**Summary: distance to the site's neighbours and change in volume per atom of point defects in crystals that contain aluminium**

I calculated the distance to the site's neighbours and change in volume per atom of 17 point defects in crystals that contain aluminium with SevenNet-l3i5+D3(BJ), using SevenNet, and the values are collected below.

| crystal | crystal structure | defect | mean distance to neighbours (Å) | change in volume (%) |
|---|---|---|---|---|
| ScAl2InO6 | R3 | 12.5% Si | 1.8305 | -1.4 |
| AlClO | Pmmn | N-doped, cell of 24 atoms | 1.8673 | 2.2 |
| LaAlO3 | Cmcm | Zn-doped, cell of 30 atoms | 1.9499 | 0.4 |
| ScAl2Ga3N6 | Cm | 5.56% C | 1.9858 | 0.6 |
| AlInO3 | R32 | Ti-doped, cell of 40 atoms | 2.0198 | 1.2 |
| ScAlO3 | R32 | Ga-doped, cell of 40 atoms | 2.0288 | 0.8 |
| AlN | wurtzite | Sn-doped, cell of 36 atoms | 2.0993 | 2.5 |
| AlIn2N3 | P3m1 | Hg-doped, cell of 24 atoms | 2.2768 | 3.4 |
| Sc3Al2N5 | R-3m | S-doped, cell of 40 atoms | 2.3232 | 3.3 |
| Al2PN | R3m | 25% S | 2.3309 | 1.8 |
| Al2Ga2P3N | Pm | 8.33% S | 2.3660 | 0.1 |
| Al2AsP | R3m | Zn-doped, −1% biaxial strain in the (0001) plane, cell of 28 atoms | 2.4104 | -0.1 |
| Al5As3P2 | R3m | Zn-doped, cell of 30 atoms | 2.4173 | -0.4 |
| CaAl2O4 | P2_1/m | Sr-doped, cell of 28 atoms | 2.4923 | 2.0 |
| Al2In5P7 | R3m | Hg-doped, cell of 42 atoms | 2.5673 | 0.9 |
| AlGa3Sb4 | R3m | Ti-doped, cell of 32 atoms | 2.6236 | 1.1 |
| Al2Ru | Fddd | Pb-doped, cell of 48 atoms | 2.7278 | 1.6 |

Across these crystals, the distance to the site's neighbours shows no clear dependence on the change in volume per atom. Hg-doped AlIn2N3 has the largest change in volume per atom in the table (3.4 %), and ScAl2InO6 with 12.5% Si has the smallest change in volume per atom (-1.4 %).